Here we have 13 crystals of three elements. Their density and volume per atom were computed with PBE, using VASP 6.6.1. The formula alone gives the mean atomic mass, so that column does not depend on the calculations.

```
crystal          structure  density (g/cm³)  mean atomic mass (u)  volume per atom (Å³)
NbSnTe4              F-43m             7.03                   120                 28.44
Ca2Ta3O               P4mm             9.64                   107                 18.35
GaIn3As4             P-43m             5.27                    89                 28.10
NaCaI3    cubic perovskite             3.18                    89                 46.41
Be2CdTe3              P3m1             5.28                    86                 26.90
Ga2SnSe3                P1             5.45                    83                 25.14
MgCd2Se             P4/nmm             5.84                    82                 23.33
HfMo3Si3             Pm-3m             6.71                    79                 19.47
GaBiO2                Cmmm             7.13                    78                 18.08
SiSbSe              P6/mmm             5.48                    76                 23.13
HoHgF4               F-43m             9.17                    74                 13.33
WTeS5               P4/mmm             6.36                    67                 17.60
HfSi2O6              P-3m1             6.73                    37                  9.07
```

If you compare crystals two at a time, the one with the higher density mostly has the smaller volume per atom. The tendency does not hold for NbSnTe4 and SiSbSe. The density is 7.03 g/cm³ for NbSnTe4 and 5.48 g/cm³ for SiSbSe, while the volume per atom is 28.44 Å³ and 23.13 Å³ respectively, so the volume per atom of NbSnTe4 is larger. Although the atoms of NbSnTe4 take up more room than those of SiSbSe, NbSnTe4 is the denser of the two. This comes down to mean atomic mass: 120 u for NbSnTe4 against 76 u for SiSbSe. Likewise, when we compare Ca2Ta3O with HfSi2O6, we see a higher density for Ca2Ta3O (9.64 g/cm³ vs. 6.73 g/cm³) together with a larger volume per atom (18.35 Å³ vs. 9.07 Å³). Why is Ca2Ta3O denser than HfSi2O6 when its volume per atom is larger? Its atoms are heavier on average (107 u against 37 u), and that explains it. For the density, the extremes are Ca2Ta3O (9.64 g/cm³) and NaCaI3 (3.18 g/cm³). A mean density of 7.83 g/cm³ holds for the 3 crystals that contain oxygen, while the rest average 5.98 g/cm³.